The table below lists the defect formation energy, outward shift of the neighbours and density of states near the Fermi level of 11 point defects in crystals that contain aluminium, all calculated with r2SCAN in VASP.

```
crystal	crystal structure	defect	defect formation energy (eV)	mean outward shift of neighbours (Å)	DOS within 0.4 eV of the Fermi level (states/eV per atom)
AlBSb2	R3m	B-on-Al antisite, cell of 28 atoms	0.964	-0.255	0.03
Ti3Al8Mo	Amm2	Ti vacancy (site 3 of 3), cell of 35 atoms	1.679	-0.036	0.45
TiAl6Mo	C2/m	Mo-on-Al antisite (next to 8 Al, 1 Mo and 3 Ti), cell of 24 atoms	1.385	-0.021	0.41
ScAl3	Cu3Au type	Al vacancy, cell of 31 atoms	0.946	-0.014	0.33
AlCu3	Pmmn	Cu-on-Al antisite, cell of 32 atoms	1.090	-0.011	0.29
TiAl	P4/mmm	Ti-on-Al antisite, cell of 32 atoms	2.122	-0.011	0.88
Ti3AlN4	P-43m	N vacancy, cell of 31 atoms	3.987	0.011	0.51
AlPt3	I4/mcm	Pt-on-Al antisite, cell of 32 atoms	0.971	0.029	0.70
Al4CuRu	R-3m	Ru vacancy, cell of 23 atoms	1.827	0.030	0.37
V2AlC	P6_3/mmc	Al-on-V antisite, cell of 32 atoms	1.487	0.031	0.50
Al4Ga2As3N3	P3m1	As-on-N antisite (next to 4 Al), cell of 36 atoms	0.903	0.399	0.06
```

In this set of crystals, knowing the outward shift of the neighbours tells us little about the density of states near the Fermi level. If we sort by outward shift of the neighbours, the As-on-N antisite in Al4Ga2As3N3 comes out on top with 0.399 Å and the B-on-Al antisite in AlBSb2 ends up last with -0.255 Å.

The defect energies are for neutral defects, with atoms exchanged with the pure elements.